**Computed values for crystals of three elements: elastic constant C11, elastic constant C13, elastic constant C44 and shear modulus**

For 11 crystals of three elements, we collect here the elastic constant C11, elastic constant C13, elastic constant C44 and shear modulus as calculated with r2SCAN using the unnamed code.

| crystal | structure | C11 (GPa) | C13 (GPa) | C44 (GPa) | shear modulus (GPa) |
|---|---|---|---|---|---|
| TiMoC2 | P4/mmm | 598 | 127.19 | 195.4 | 221 |
| GaAlN2 | P4/mmm | 580 | 186.21 | 277.1 | 193 |
| ZrW3C4 | R-3m | 569 | 246.67 | 238.5 | 187 |
| Sc3InN4 | R-3m | 420 | 96.61 | 118.3 | 139 |
| WMoO6 | P4/mmm | 412 | 50.13 | 71.8 | 130 |
| YAl2N3 | P-3m1 | 403 | 85.96 | 132.9 | 127 |
| Al10WMo | P312 | 264 | 62.91 | 117.3 | 108 |
| MgZn2O3 | P3m1 | 223 | 91.45 | 37.9 | 44 |
| LiScO2 | P4_12_12 | 77 | 57.49 | 31.7 | 21 |
| GaInSe3 | R32 | 109 | 42.99 | 13.2 | 20 |
| CdHg2Se3 | P3m1 | 74 | 36.37 | 11.9 | 14 |

At one end of the range sits TiMoC2, with a shear modulus of 221 GPa. At the other end is CdHg2Se3, with 14 GPa. Broadly, crystals with a higher elastic constant C11 also tend to have a higher shear modulus. Not every crystal follows this pattern. Compare GaInSe3 and LiScO2, whose elastic constant C11 values are 109 GPa and 77 GPa, respectively. Although the elastic constant C11 of GaInSe3 is higher, its shear modulus (20 GPa) is lower than that of LiScO2 (21 GPa).